# Outward shift of the neighbours and maximum shift of a host atom: point defects in crystals that contain gallium

Here are 10 point defects in crystals that contain gallium. The outward shift of the neighbours and maximum shift of a host atom in each row come from LDA calculations run in GPAW.

| crystal | crystal structure | defect | mean outward shift of neighbours (Å) | max. shift of a host atom (Å) |
|---|---|---|---|---|
| AlGaInAs3 | Pmm2 | In vacancy (site 1 of 2), cell of 23 atoms | -0.35 | 0.37 |
| Ga2InAs3 | Cm | Ga vacancy (site 3 of 4), cell of 23 atoms | -0.28 | 0.39 |
| GaB5As6 | Pmm2 | Ga-on-As antisite (site 3 of 4), cell of 24 atoms | 0.07 | 0.08 |
| Al3Ga4As7 | Cm | As vacancy (site 7 of 7), cell of 27 atoms | -0.26 | 0.59 |
| Al4Ga2As3P3 | Pm | Ga-on-Al antisite (site 1 of 4), cell of 24 atoms | 0.01 | 0.01 |
| Ga2AsP | Cmm2 | Ga vacancy (site 4 of 4), cell of 31 atoms | -0.27 | 0.36 |
| GaInTe2 | R-3m | In vacancy, cell of 27 atoms | -0.07 | 0.19 |
| Ga3Ru | P4_2/mnm | Ga vacancy (2-fold site), cell of 31 atoms | 0.06 | 0.12 |
| BeGaAgS3 | P-1 | Be-on-Ag antisite, cell of 36 atoms | -0.16 | 1.31 |
| Al2Ga2InAs5 | Imm2 | In-on-As antisite (next to 2 Ga and 2 In), cell of 30 atoms | 0.09 | 0.17 |

The outward shift of the neighbours ranges from -0.35 Å for the In vacancy in AlGaInAs3 up to 0.09 Å for the In-on-As antisite in Al2Ga2InAs5. Crystals with a larger outward shift of the neighbours mostly have a smaller maximum shift of a host atom. The Be-on-Ag antisite in BeGaAgS3 and the In vacancy in AlGaInAs3 go against this. The Be-on-Ag antisite in BeGaAgS3 has the larger outward shift of the neighbours, -0.16 Å to -0.35 Å, while its maximum shift of a host atom of 1.31 Å is larger than the 0.37 Å of the In vacancy in AlGaInAs3.